# Calculated defect formation energy and gap between filled and empty levels of point defects in crystals that contain molybdenum

We calculated the defect formation energy and gap between filled and empty levels of 10 point defects in crystals that contain molybdenum with PBE, using VASP 6.6.1, and collect the results here.

```
crystal     crystal structure                                      defect  defect formation energy (eV)  gap between filled and empty levels (eV)
W3MoO12                    P4   W vacancy (site 2 of 3), cell of 31 atoms                         17.82                                     0.000
KAlMo2O8                P-3m1           Mo interstitial, cell of 37 atoms                          4.59                                     0.465
WMoO6                    P4mm                 W vacancy, cell of 31 atoms                         17.92                                     0.000
MgMo2P2O10                 P1   P vacancy (site 1 of 2), cell of 29 atoms                          1.79                                     0.234
Ba2CaMoO6                I4/m                Ba vacancy, cell of 39 atoms                          8.04                                     0.000
WMoS4                       –   W-on-Mo antisite, sheet, cell of 36 atoms                          0.21                                     1.699
MoTeSe                      –  Te-on-Se antisite, sheet, cell of 36 atoms                          0.52                                     1.272
W2MoSi6                  C222                Mo vacancy, cell of 35 atoms                          2.56                                     0.000
CdMoSnO6                 P312            H interstitial, cell of 28 atoms                         -0.81                                     0.108
MoPBr                       –          P vacancy, sheet, cell of 35 atoms                          1.89                                     0.000
```

- Crystals with a higher defect formation energy mostly have a smaller gap between filled and empty levels, though the trend is not strict.
- One exception is the Mo interstitial in KAlMo2O8, with a defect formation energy of 4.59 eV and a gap between filled and empty levels of 0.465 eV, compared with the H interstitial in CdMoSnO6, with a defect formation energy of -0.81 eV and a gap between filled and empty levels of 0.108 eV. Its defect formation energy is higher, but its gap between filled and empty levels is larger.
- The 6 crystals that contain oxygen have a mean gap between filled and empty levels of 0.135 eV, and the others one of 0.743 eV.

Defects are taken as neutral, and atoms removed or added are exchanged with the pure elements.